## Calculated band gaps of crystals of space group I-42m

The following table contains calculated band gaps for 10 crystals of space group I-42m. The calculations were done with PBE in GPAW. The structures used here are those obtained from an earlier relaxation with PBEsol. The mean atomic mass in the table is not a result of the calculations but follows directly from the chemical formula.

```
crystal       mean atomic mass (u)  band gap (eV)
Zr3TiO8                       37.5            3.4
Zr3TiS8                       48.2            0.6
Mn6Ga2Fe6AsP                  56.9            0.0
TiAg4S4                       67.5            1.3
Cs6ZnCdCl10                   73.9            3.9
Zr3TiSe8                      79.4            0.2
GaIn3Se4                      91.3            0.0
Au2HgGeS4                     99.4            0.0
In4SbAs3                     100.7            0.0
Ga4Bi2SbP                    106.2            0.0
```

For the series Zr3TiO8 3.4 eV, Zr3TiS8 0.6 eV, Zr3TiSe8 0.2 eV, in which a single element moves down its group, I find a band gap that decreases at each step. Crystals with a larger band gap tend to have a lower mean atomic mass, although the trend is not without exceptions. The tendency does not hold for Cs6ZnCdCl10 and Zr3TiS8. The band gap of Cs6ZnCdCl10 is larger (3.9 eV, against 0.6 eV for Zr3TiS8). Its mean atomic mass is higher (73.9 u, against 48.2 u).